Density and transverse speed of sound of crystals that contain chromium

Each row gives density and transverse speed of sound for one of 16 crystals that contain chromium. The numbers were calculated with MACE-MPA-0, using MACE.

| crystal | structure | density (g/cm³) | transverse speed of sound (km/s) |
|---|---|---|---|
| NaCrS2 | R-3m | 3.17 | 3.335 |
| TiCrAgS4 | Imma | 4.06 | 2.528 |
| TaNbCr2O8 | C222 | 5.59 | 3.361 |
| ZrTiCr2N4 | Pmm2 | 6.42 | 3.746 |
| La2CrNiO6 | Fm-3m | 6.77 | 3.285 |
| CrCo2NiB4 | Pm | 7.06 | 4.140 |
| Cr4BC | I422 | 7.15 | 5.403 |
| CrMoC2 | P4/mmm | 7.57 | 3.915 |
| CrMoCN | P3m1 | 7.82 | 4.325 |
| HfTi2CrN4 | Pmmm | 8.06 | 3.555 |
| CrFeNi2 | Pmmm | 8.23 | 3.547 |
| NbCrMo2N4 | P-3m1 | 8.25 | 4.561 |
| CrMo7N8 | Pmm2 | 8.90 | 4.778 |
| VCrWN3 | P3m1 | 10.08 | 3.550 |
| Ta4NbCr3C4 | Pm | 11.34 | 2.852 |
| CrFeNiPt | Pmm2 | 11.67 | 2.729 |

The transverse speed of sound does not follow the density in any obvious way.